We calculated formation energy and volume per atom for 11 crystals of four elements. The runs used PBE in VASP 6.6.1. Results are in the table. The calculations do not give the mean atomic mass. The formula fixes it.

| crystal | formation energy (eV/atom) | volume per atom (Å³) | mean atomic mass (u) |
|---|---|---|---|
| ScAlBN3 (P3m1) | −0.926 | 10.4 | 21 |
| InCuGe2O6 (R3) | −1.369 | 11.3 | 42 |
| ZrHf4C2N3 (Imm2) | −1.496 | 12.1 | 87 |
| Ca2ZnCdO4 (P4/mmm) | −2.011 | 13.1 | 40 |
| TiAl8CuRh2 (Cmmm) | −0.357 | 17.7 | 44 |
| PrGa2NiPt (P2_1/c) | −0.685 | 19.2 | 107 |
| PrNiRhGe9 (C2/c) | −0.138 | 19.7 | 80 |
| BaGa2NiAu (P4/nmm) | −0.465 | 21.6 | 106 |
| Nd2Al5Ni3Pb4 (Cmcm) | −0.187 | 22.5 | 102 |
| W2SiGeTe8 (Pmmm) | 0.295 | 29.2 | 124 |
| Ge4Bi3SbTe10 (Pm) | −0.113 | 33.7 | 129 |

Crystals with a larger volume per atom mostly have a higher formation energy as well. Compare Ca2ZnCdO4 and ScAlBN3. Volume per atom: 13.1 Å³ and 10.4 Å³. Formation energy: −2.011 eV/atom and −0.926 eV/atom. So Ca2ZnCdO4 has the larger volume per atom but the lower formation energy. W2SiGeTe8 has the highest formation energy in the table, at 0.295 eV/atom. Ca2ZnCdO4 has the lowest, at −2.011 eV/atom.